# Surface energy and mean nearest-neighbour distance of films that contain nickel

Here we compare 14 films that contain nickel. For each one the table gives the surface energy and mean nearest-neighbour distance. The values come from PET-OMat-S calculations in UPET 0.3.1.

| crystal | crystal structure | film | surface energy (J/m²) | mean nearest-neighbour distance (Å) |
|---|---|---|---|---|
| NiAuSn(001) | I4/mmm | 12.5 Å | 0.555 | 2.6863 |
| NiCu(10-10) | R-3m | 5.0 Å | 2.070 | 2.4314 |
| CoNiSi4(11-20) | R-3m | 5.6 Å | 1.518 | 2.3096 |
| Ni2Ge(10-10) | P6_3/mmc | 6.9 Å | 1.593 | 2.3712 |
| NiPt(11-20) | R-3m | 8.0 Å | 2.283 | 2.6045 |
| Ni5Pt(110) | Pmmm | 6.3 Å | 1.868 | 2.4771 |
| In3NiPd(11-20) | P3m1 | 6.7 Å | 0.769 | 2.6865 |
| NiCu2(010) | Immm | 3.6 Å | 1.860 | 2.4529 |
| FeNi(110) | P4/mmm | 14.0 Å | 2.485 | 2.4878 |
| FeNi3(100) | Pmmn | 8.1 Å | 2.064 | 2.4612 |
| AlNiCu(11-20) | P3m1 | 8.0 Å | 1.553 | 2.4225 |
| Ni2Cu3(001) | C2/m | 3.9 Å | 2.389 | 2.4237 |
| NiRu5(100) | Pmn2_1 | 4.1 Å | 2.874 | 2.4680 |
| LiNiO2(100) | C2/m | 7.2 Å | 1.205 | 1.9025 |

At the top of the surface energy scale stands NiRu5(100), with 2.874 J/m². At the bottom stands NiAuSn(001), with 0.555 J/m². In this table the surface energy and the mean nearest-neighbour distance show no clear relation.